**Results for point defects in crystals that contain gallium: distance to the site's neighbours, change in volume per atom and substitution energy**

In the table, calculated values of the distance to the site's neighbours, change in volume per atom and substitution energy are given for 15 point defects in crystals that contain gallium. The calculations were performed with VASP at the PBE level.

| crystal | crystal structure | defect | mean distance to neighbours (Å) | change in volume (%) | substitution energy (eV) |
|---|---|---|---|---|---|
| GaInAsN | P3m1 | Si-doped, cell of 36 atoms | 1.7776 | -0.80 | -1.15 |
| AlGa3Sb4 | P3m1 | Se-doped, cell of 32 atoms | 2.6734 | -0.27 | -0.13 |
| GaPt | P2_13 | Si-doped, cell of 32 atoms | 2.5810 | -0.46 | 0.07 |
| GaAlN2 | P3m1 | B-doped, cell of 36 atoms | 1.6634 | -3.31 | 0.11 |
| GaSb | zinc blende | Zn-doped, cell of 32 atoms | 2.6480 | -0.42 | 0.27 |
| AlGa2Sb3 | P3m1 | Zn-doped, cell of 24 atoms | 2.6510 | -0.65 | 0.44 |
| AlGaSbAs | Cm | Hg-doped, cell of 32 atoms | 2.7254 | 0.90 | 0.93 |
| GaB2P3 | I-4m2 | Si-doped, cell of 30 atoms | 2.0426 | 0.09 | 0.99 |
| AlGa5Sb6 | Cm | Si-doped, cell of 24 atoms | 2.6721 | 0.44 | 1.03 |
| Ga4PN3 | P3m1 | Ge-doped, cell of 32 atoms | 2.3681 | 0.42 | 1.14 |
| GaAs | zinc blende | Si-doped, cell of 32 atoms | 2.4095 | -0.34 | 1.22 |
| GaInAs2 | R3m | Si-doped, cell of 28 atoms | 2.4669 | 0.41 | 1.24 |
| GaPt6Sn | P4/mmm | As-doped, cell of 32 atoms | 2.8362 | -0.24 | 1.24 |
| Ga2CdSe4 | I-4 | Bi-doped, cell of 35 atoms | 2.8851 | 3.06 | 2.03 |
| GaN | zinc blende | As-doped, cell of 54 atoms | 2.2618 | 3.02 | 3.10 |

The extremes of the change in volume per atom are given by Bi-doped Ga2CdSe4 with 3.06 % at the upper end and by B-doped GaAlN2 with -3.31 % at the lower end. Crystals with a higher substitution energy tend to have a larger change in volume per atom as well. Not every pair fits. For As-doped GaPt6Sn the substitution energy is 1.24 eV and the change in volume per atom is -0.24 %. For Hg-doped AlGaSbAs they are 0.93 eV and 0.90 %. The change in volume per atom of As-doped GaPt6Sn is smaller, although its substitution energy is higher. The energies given are for neutral defects, with atoms taken from or given to the pure elements.